# Crystals that contain tellurium: effective electron mass and effective hole mass

The values of effective electron mass and effective hole mass shown here for 8 crystals that contain tellurium were obtained from calculations with LDA (VWN), run in FLEUR. The calculations start from structures that had previously been relaxed with rev-vdW-DF2. The mean atomic mass depends only on the formula of a crystal and is therefore not part of the calculated results.

```
crystal            electron mass (mₑ)  mean atomic mass (u)  hole mass (mₑ)
GeBi3SbTe7 (P3m1)               0.105                 142.9            0.08
GeBi4Te7 (P-3m1)                0.105                 150.1            0.08
Sc4GeTe7 (P-3m1)                0.596                  95.5            0.39
WTe2 (P6_3/mmc)                 0.420                 146.3            0.48
Ge3PbTe3S (Pm)                  0.458                 105.0            0.85
MoTeSe (P6_3mc)                 0.529                 100.8            1.18
LaTeCl (P6_3mc)                 1.353                 100.7            1.46
MoTe2 (P6_3/mmc)                0.483                 117.0            1.50
```

Among the 4 crystals that contain germanium, the effective hole mass averages 0.35 mₑ. For the remaining crystals, the average is 1.16 mₑ. There is a general tendency for a larger effective hole mass to go with a larger effective electron mass. The comparison of Ge3PbTe3S with Sc4GeTe7 runs against the tendency: the effective hole mass of Ge3PbTe3S is larger (0.85 mₑ against 0.39 mₑ), whereas its effective electron mass is smaller (0.458 mₑ against 0.596 mₑ).